The table lists the density of states near the Fermi level, layer spacing, net spin moment per atom and work function of 11 sheets that contain oxygen. All values were calculated with PBE+D3(BJ) in VASP 6.6.1.

```
crystal                      form  DOS within 0.2 eV of the Fermi level (states/eV per atom)  layer spacing (Å)  net moment per atom (μB)  work function (eV)
VBrO                     2 layers                                                      0.772             8.3481                      0.67               4.932
V2CO2                    3 layers                                                      0.767             6.2901                      0.15               5.308
CrCo3O8                  2 layers                                                      0.760             4.5249                      0.26               7.554
CoO2       turned 180°, O over Co                                                      0.753             4.4714                      0.33               7.679
VClO                     2 layers                                                      0.743             7.8471                      0.67               5.179
FeCoO4                   2 layers                                                      0.601             4.5838                      0.50               7.512
Mn2FeO6                  2 layers                                                      0.545             4.6913                      0.89               7.251
CrNiO4                   2 layers                                                      0.442             4.5140                      0.33               7.297
Ca2FeClO3                2 layers                                                      0.363            13.7468                      0.60               4.748
Mn3CrO8                  2 layers                                                      0.325             4.5748                      0.92               7.165
VMn3O8                   2 layers                                                      0.291             4.5980                      0.83               6.609
```

Sort the crystals by work function. The layer spacing then mostly falls. So a larger work function tends to mean a smaller layer spacing. The trend has exceptions. One is CrCo3O8. Its work function is 7.554 eV, above the 7.297 eV of CrNiO4. But its layer spacing, 4.5249 Å, is larger than the 4.5140 Å of CrNiO4.